Table of calculated electron affinity and minimum direct gap: sheets that contain sulfur

The following table gives the electron affinity and minimum direct gap of 7 sheets that contain sulfur, as calculated in GPAW 26.7.0 with rSCAN. Before these calculations, the structures were relaxed with r2SCAN.

| crystal | electron affinity (eV) | minimum direct gap (eV) |
|---|---|---|
| Al3TeSeS | 3.8 | 2.1 |
| NbS2Cl2 | 4.1 | 1.9 |
| In3TeSeS | 4.3 | 1.9 |
| NbS2Br2 | 4.1 | 1.9 |
| NbS2I2 | 4.1 | 1.8 |
| Zr3TeSeS4 | 5.2 | 1.5 |
| Zr2Se3S | 5.2 | 1.0 |

Of the crystals in the table, Al3TeSeS has the largest minimum direct gap, at 2.1 eV, and Zr2Se3S has the smallest, at 1.0 eV. In most cases, a larger minimum direct gap goes together with a smaller electron affinity. Compare In3TeSeS and NbS2I2: the minimum direct gap is larger for In3TeSeS (1.9 eV as opposed to 1.8 eV), yet the electron affinity of In3TeSeS is larger, at 4.3 eV against 4.1 eV.